# Films that contain niobium and their calculated mean nearest-neighbour distance and band gap

The entries in the table are the mean nearest-neighbour distance and band gap of 7 films that contain niobium, computed with r2SCAN+D3(BJ)-ATM in the unnamed code.

| crystal | crystal structure | film | mean nearest-neighbour distance (Å) | band gap (eV) |
|---|---|---|---|---|
| YNbO4(010) | C2/c | 16.4 Å | 1.9354 | 3.836 |
| NaNbO3(10-11) | – | 9 Å, O at the surface | 1.9521 | 4.302 |
| Sc2TaNbO8(010) | Cmmm | 10.4 Å | 1.9706 | 2.483 |
| Na2Nb2SeO5(10-11) | – | 9 Å, Se at the surface | 2.0287 | 2.799 |
| NbN(110) | I4_1md | 17.5 Å | 2.1776 | 0.391 |
| Nb2AsP(010) | Imm2 | 8.5 Å | 2.5160 | 0.000 |
| Ta5Nb(100) | P2/m | 8.5 Å | 2.7001 | 0.000 |

Of the crystals listed, Ta5Nb(100) has the largest mean nearest-neighbour distance, 2.7001 Å, and YNbO4(010) the smallest, 1.9354 Å. If the crystals are compared in pairs, the one with the larger mean nearest-neighbour distance mostly has the smaller band gap. An exception is found in NaNbO3(10-11) and YNbO4(010), where the crystal with the larger mean nearest-neighbour distance, NaNbO3(10-11) (1.9521 Å against 1.9354 Å), has the larger band gap, 4.302 eV against 3.836 eV. NaNbO3(10-11) and Sc2TaNbO8(010) have nearly the same mean nearest-neighbour distance (1.9521 Å and 1.9706 Å), but clearly different values of band gap, 4.302 eV and 2.483 eV.